# Calculated band gaps of crystals of four elements

For 13 crystals of four elements, the band gaps were calculated with PBE+D3(BJ), using Quantum ESPRESSO. The values are collected below. Before these calculations, the structures had been relaxed with PBE. Mean atomic masses are given for comparison. They follow from the formula and are not an output of the calculations.

| crystal | mean atomic mass (u) | band gap (eV) |
|---|---|---|
| LaCuSbO (P4/nmm) | 85 | 0.000 |
| La3Mg3GaTl2 (P-6) | 108 | 0.000 |
| In5SbAs2P2 (R3m) | 91 | 0.000 |
| TlBiSeS (P4/mmm) | 131 | 0.000 |
| Ag6IClO2 (P4/mmm) | 84 | 0.000 |
| Cd5Te2SeS2 (I-4m2) | 96 | 0.383 |
| Na2CuAgO4 (Amm2) | 35 | 0.411 |
| MgCd2Te2S (Imm2) | 89 | 0.864 |
| Zn5Te2SeS2 (I-4m2) | 73 | 0.912 |
| Zn4Cd4SeS7 (P3m1) | 63 | 1.135 |
| AlGaCu2O4 (Pnnm) | 36 | 1.315 |
| MgZnSi2N4 (P2_1) | 25 | 3.528 |
| Rb2SrCaBr6 (P2_1/c) | 78 | 4.494 |

On the whole, the mean atomic mass falls as the band gap rises: where the band gap is larger, the mean atomic mass tends to be lower. One case against the tendency: Rb2SrCaBr6 has a band gap of 4.494 eV and Na2CuAgO4 one of 0.411 eV, but the mean atomic mass of Rb2SrCaBr6 (78 u) is higher than that of Na2CuAgO4 (35 u).

Compared with measurement, band gaps from PBE+D3(BJ) are usually too small.